### Calculated densities of states near the Fermi level for crystals of space group Pmmm

I ran r2SCAN+rVV10 calculations in VASP 6.6.1 on 7 crystals of space group Pmmm, and the table below collects their densities of states near the Fermi level. I used structures that had already been relaxed with r2SCAN. Unlike the other columns, the mean atomic mass follows from the formula alone.

```json
[
  {"crystal": "CdSiB4", "DOS within 0.2 eV of the Fermi level (states/eV per atom)": 0.19, "mean atomic mass (u)": 31},
  {"crystal": "GaCdB4", "DOS within 0.2 eV of the Fermi level (states/eV per atom)": 0.23, "mean atomic mass (u)": 38},
  {"crystal": "Cu2SiP2", "DOS within 0.2 eV of the Fermi level (states/eV per atom)": 0.37, "mean atomic mass (u)": 43},
  {"crystal": "CdSnB4", "DOS within 0.2 eV of the Fermi level (states/eV per atom)": 0.26, "mean atomic mass (u)": 46},
  {"crystal": "ZrTi2NbSi4", "DOS within 0.2 eV of the Fermi level (states/eV per atom)": 0.52, "mean atomic mass (u)": 49},
  {"crystal": "ZrTi2WSi4", "DOS within 0.2 eV of the Fermi level (states/eV per atom)": 0.58, "mean atomic mass (u)": 60},
  {"crystal": "CdHg2SnS4", "DOS within 0.2 eV of the Fermi level (states/eV per atom)": 0.17, "mean atomic mass (u)": 95}
]
```

Across this table, knowing the mean atomic mass says little about the density of states near the Fermi level. The 4 crystals that contain cadmium have a mean density of states near the Fermi level of 0.21 states/eV per atom. The others average 0.49 states/eV per atom. Whether each crystal here can actually be made is beyond what these calculations show. Some exist only on paper.